### Calculated mean nearest-neighbour distance and surface energy of films with (001) faces that contain oxygen

This data set lists the mean nearest-neighbour distance and surface energy of 16 films with (001) faces that contain oxygen. All values were calculated with r2SCAN in the unnamed code.

```
crystal          crystal structure    film  mean nearest-neighbour distance (Å)  surface energy (J/m²)
Sr3SiO(001)                   Pnma  10.6 Å                                 2.64                  0.644
ZrSeO(001)                   P2_13   5.8 Å                                 2.16                  1.068
Mg3Zn2O5(001)                 Immm  22.7 Å                                 2.08                  1.849
SnO2(001)                     Pbcn   7.9 Å                                 2.01                  1.729
HfNbO4(001)                 I4_1/a   5.2 Å                                 1.95                  1.122
TiO2(001)                 I4_1/amd  14.3 Å                                 1.93                  1.286
Rh2WO6(001)               P4_2/mnm  18.0 Å                                 1.93                  1.648
Li2O(001)                     Pnma  14.6 Å                                 1.91                  0.715
GaBiO3(001)                   Pcca  14.9 Å                                 1.90                  1.417
HfTiO4(001)                   P2/c  10.2 Å                                 1.89                  1.528
TaGaO4(001)                   P2/c   9.9 Å                                 1.89                  1.578
Ag2SeO4(001)                  Fddd   6.3 Å                                 1.87                  0.362
HfGeO4(001)                 I4_1/a   8.0 Å                                 1.83                  1.178
Al2Ga2GeO8(001)               C2/m  22.9 Å                                 1.83                  1.614
SrCoGe2O6(001)                C2/c   5.3 Å                                 1.82                  1.087
Ag2SO3(001)                 P2_1/c  14.1 Å                                 1.77                  0.375
```

The surface energy of a crystal here gives little indication of its mean nearest-neighbour distance. Of the crystals listed, Ag2SO3(001) has the smallest mean nearest-neighbour distance (1.77 Å) and Sr3SiO(001) the largest (2.64 Å).